Films with (11-20) faces compared by work function, mean nearest-neighbour distance, band gap and surface energy

The following table gives calculated work function, mean nearest-neighbour distance, band gap and surface energy for 7 films with (11-20) faces. The calculations used PBEsol and were carried out in VASP.

| crystal | crystal structure | film | work function (eV) | mean nearest-neighbour distance (Å) | band gap (eV) | surface energy (J/m²) |
|---|---|---|---|---|---|---|
| Ag3Au(11-20) | R-3m | 7.2 Å | 4.440 | 2.786 | 0.00 | 1.195 |
| TaNbCN(11-20) | R3m | 9.4 Å | 3.964 | 2.101 | 0.00 | 2.957 |
| AlAgAu(11-20) | R3m | 4.4 Å | 4.676 | 2.550 | 0.00 | 1.206 |
| TaNbN2(11-20) | P-6m2 | 7.3 Å | 4.298 | 2.129 | 0.00 | 3.317 |
| NiSb(11-20) | NiAs type | 7.8 Å | 4.749 | 2.505 | 0.00 | 1.141 |
| Sc2Ni2SnTe(11-20) | R3m | 6.4 Å | 3.942 | 2.538 | 0.00 | 1.479 |
| InAg(11-20) | WC type | 9.5 Å | 4.076 | 2.807 | 0.00 | 0.542 |

The highest surface energy in the table belongs to TaNbN2(11-20), and the lowest surface energy belongs to InAg(11-20). In most rows, a higher surface energy is paired with a smaller mean nearest-neighbour distance. Treat this as a tendency, not a rule. A counterexample: AlAgAu(11-20) (surface energy 1.206 J/m², mean nearest-neighbour distance 2.550 Å) and NiSb(11-20) (surface energy 1.141 J/m², mean nearest-neighbour distance 2.505 Å). The surface energy of AlAgAu(11-20) is higher, yet its mean nearest-neighbour distance is larger. Averaged over the 3 crystals that contain silver, the surface energy is 0.981 J/m², compared with 2.224 J/m² for the remaining crystals.